Below are the change in volume per atom, distance to the site's neighbours and maximum gap near the Fermi level of 8 point defects in crystals that contain hydrogen, each obtained from a PBEsol calculation in GPAW 26.7.0.

| crystal | crystal structure | defect | change in volume (%) | mean distance to neighbours (Å) | max. gap near the Fermi level (eV) |
|---|---|---|---|---|---|
| Rb4HCl3 | P4/mmm | Se-doped, cell of 32 atoms | 1.79 | 3.29 | 3.2 |
| NaH | rock salt | Cd-doped, cell of 32 atoms | -0.44 | 2.28 | 2.1 |
| CaH2 | Pnma | Sb-doped, cell of 24 atoms | -1.31 | 2.48 | 1.1 |
| SrH2 | fluorite | Sc-doped, cell of 48 atoms | -4.14 | 2.16 | 0.2 |
| LiH | I4/mmm | Zn-doped, −1% biaxial strain in the (001) plane, cell of 54 atoms | 1.09 | 1.87 | 2.2 |
| KHF2 | I4/mcm | Rb-doped, cell of 32 atoms | 1.98 | 2.82 | 7.0 |
| NaLi2H3 | P-3m1 | Ca-doped, cell of 54 atoms | 2.22 | 2.27 | 3.3 |
| K3ZnH5 | I4/mcm | Cs-doped, cell of 36 atoms | 2.74 | 3.07 | 3.3 |

For Cs-doped K3ZnH5 the change in volume per atom is 2.74 %, the largest change in volume per atom listed. For Sc-doped SrH2 it is -4.14 %, the smallest change in volume per atom listed. A larger maximum gap near the Fermi level mostly goes with a larger change in volume per atom in this table. Rb-doped KHF2 has a larger maximum gap near the Fermi level than Cs-doped K3ZnH5 (7.0 eV against 3.3 eV). Its change in volume per atom is nevertheless smaller: 1.98 % against 2.74 %.